Here are the elastic constant C44, minimum optical phonon frequency, elastic constant C12 and maximum zone-centre phonon frequency without LO shift I calculated for 10 crystals of four elements, using SevenNet-l3i5+D3(BJ) as implemented in SevenNet 0.13.0.

```
crystal	C44 (GPa)	min. optical phonon at Γ (cm⁻¹)	C12 (GPa)	max. phonon at Γ, no LO shift (cm⁻¹)
Y2ScInO6 (R3)	62.4	146.66	143.0	602
YScAl2O6 (P-3m1)	130.3	120.26	133.4	769
La2ScAlO6 (P4/mmm)	54.0	-101.27	115.3	753
HfTiPb2O6 (Fm-3m)	64.5	-125.81	107.2	826
W2Mo2SeS7 (P3m1)	9.5	12.90	83.2	464
CeCuSnH (P-3m1)	45.0	78.64	74.9	1078
LiCd5O3F5 (R3m)	17.8	42.60	62.6	574
AlInCu2Te4 (I-4)	27.6	50.14	48.0	303
AlGaSbAs (R3m)	22.7	59.03	47.5	312
TiSn2Se3S3 (P3m1)	10.4	21.68	39.6	317
```

The elastic constant C44 follows the elastic constant C12 fairly well, in the sense that crystals whose elastic constant C12 is higher mostly have a higher elastic constant C44 too. An example that does not follow the pattern is W2Mo2SeS7, whose elastic constant C12 of 83.2 GPa exceeds the 48.0 GPa of AlInCu2Te4, while the elastic constant C44 of W2Mo2SeS7 (9.5 GPa) is lower than that of AlInCu2Te4 (27.6 GPa). If you separate out the 3 crystals that contain scandium, their mean elastic constant C12 is 130.6 GPa, against 66.1 GPa for the remaining ones. No crystal in the table has an elastic constant C12 above that of Y2ScInO6, which is 143.0 GPa, or below that of TiSn2Se3S3, which is 39.6 GPa. In the phonon table, any negative frequency should be read as an imaginary one. Where one appears, the structure is not stable in this form.